This screening covers 13 crystals of three elements. For each crystal, the Young's modulus, effective electron mass and Debye temperature were computed at the PBE level using VASP.

```
crystal   structure  Young's modulus (GPa)  electron mass (mₑ)  elastic Debye temperature (K)
YNbO4          Cmmm                 198.19                0.89                         542.51
HfTiS4           Pc                 100.48                0.87                         343.99
CsKTe3       Cmc2_1                  15.35                0.63                         112.52
CsK3Se6          Cm                  17.80                0.54                         144.27
K3NaH4         Pmmm                  26.87                0.51                         332.58
BiAsO4         Cmcm                  67.62                0.50                         276.95
Sc5AlN6        P31m                 180.39                0.48                         621.45
Sc2InN3        Immm                 291.01                0.42                         655.81
LuHS         P4/nmm                 148.30                0.35                         372.54
Ba3PbSe4      Pm-3m                  52.84                0.20                         196.68
YIn4N5         I4/m                 229.01                0.09                         480.75
Cd4Te3S       P-43m                  36.47                0.06                         165.12
GaAlSb2          Cm                  72.28                0.03                         261.96
```

Within this set, the Young's modulus does not follow the effective electron mass in any evident way. The effective electron mass of YNbO4 is the largest in this set, at 0.89 mₑ. At the other end, GaAlSb2 has an effective electron mass of 0.03 mₑ.